This table gives calculated values of the density and mean nearest-neighbour distance for 16 crystals that contain germanium, obtained with rigid-ion Morse in LAMMPS. No calculation is involved in the mean atomic mass, which follows from the composition given by the formula.

```
crystal         structure  density (g/cm³)  mean atomic mass (u)  mean nearest-neighbour distance (Å)
TiSi2GeO8             P-1            4.620                 25.39                                1.835
Li2Sc2SiGe3O12         P1            3.740                 27.09                                1.746
TiGe3O8              Cmmm            5.641                 32.81                                1.901
Zr2GeSnO8            Cmm2            5.936                 41.81                                1.981
SiGeO4           P2_12_12            5.146                 27.45                                1.779
GeSn3O8              Pmm2            6.810                 46.40                                1.968
ZnGeO3               Ibam            4.431                 37.20                                1.762
SiGeO4              P-6m2            2.417                 27.45                                1.635
GeSn3O8              Immm            6.813                 46.40                                1.961
Ge3SnO8              P2/m            6.427                 38.72                                1.891
Mg2GeSn2O8           C2/m            5.258                 37.43                                1.937
SiGe3O8             P-4m2            2.611                 31.16                                1.671
Ca4Ti2SiGeO12      I4/mmm            4.242                 27.44                                2.006
SiGe3O8              Imm2            5.657                 31.16                                1.857
GeSn3O8                P2            6.887                 46.40                                1.954
Zr2GeO6            I4/mmm            6.215                 39.01                                2.155
```

Zr2GeO6 has the largest mean nearest-neighbour distance in the table (2.155 Å). The smallest mean nearest-neighbour distance is found for SiGeO4 (P-6m2) (1.635 Å). As a rule, a larger mean nearest-neighbour distance goes with a higher density, though not in every case. Compare Ca4Ti2SiGeO12 (mean nearest-neighbour distance 2.006 Å, density 4.242 g/cm³) with Ge3SnO8 (mean nearest-neighbour distance 1.891 Å, density 6.427 g/cm³). The mean nearest-neighbour distance is larger for Ca4Ti2SiGeO12, but the density is lower, contrary to the tendency.